The table lists the density of states near the Fermi level, work function and surface energy of 16 films with (100) faces, calculated with r2SCAN in the unnamed plane-wave code.

```
crystal        crystal structure    film  DOS within 0.2 eV of the Fermi level (states/eV per atom)  work function (eV)  surface energy (J/m²)
Ti2N(100)                 rutile   9.9 Å                                                       0.90                3.44                  3.010
Nb5W2(100)                I4/mmm   4.8 Å                                                       0.77                3.55                  2.893
AlCuAg(100)                 Imm2   6.0 Å                                                       0.30                3.89                  1.398
Hf2TaSi2(100)             P4/mbm  13.6 Å                                                       0.63                3.98                  2.806
TiWO4(100)                 I-4m2   3.9 Å                                                       0.36                3.98                  0.891
ThCu2Si2(100)             P4/nmm   8.2 Å                                                       0.44                4.08                  1.526
Al4CuRu(100)                I422   5.9 Å                                                       0.60                4.12                  1.814
Nb2V2CN3(100)               Imm2   7.2 Å                                                       0.62                4.15                  3.010
Sr2Cu3O5(100)               Cmmm   3.9 Å                                                       0.45                4.27                  1.110
HfPtGe2(100)              Pmn2_1   7.6 Å                                                       0.58                4.42                  1.484
TaWN2(100)                  Imm2   5.8 Å                                                       0.58                4.61                  2.574
CoIrSiGe(100)               P2_1   9.2 Å                                                       0.69                4.63                  1.632
NiPdGe2(100)              Pmn2_1  14.3 Å                                                       0.39                4.64                  1.359
GaNi7P2(100)              I4/mmm   5.4 Å                                                       0.57                4.66                  1.863
NiPdSiGe(100)             Pmn2_1   8.4 Å                                                       0.41                4.68                  1.428
RuB2(100)                   Pmmn   7.1 Å                                                       0.29                4.88                  2.735
```

The 3 crystals that contain nitrogen had a mean surface energy of 2.865 J/m². The others had a mean of 1.765 J/m². Where the density of states near the Fermi level was higher, the surface energy was usually higher too. Against this, Sr2Cu3O5(100) had a higher density of states near the Fermi level than RuB2(100) (0.45 states/eV per atom and 0.29 states/eV per atom), while its surface energy was lower (1.110 J/m² and 2.735 J/m²).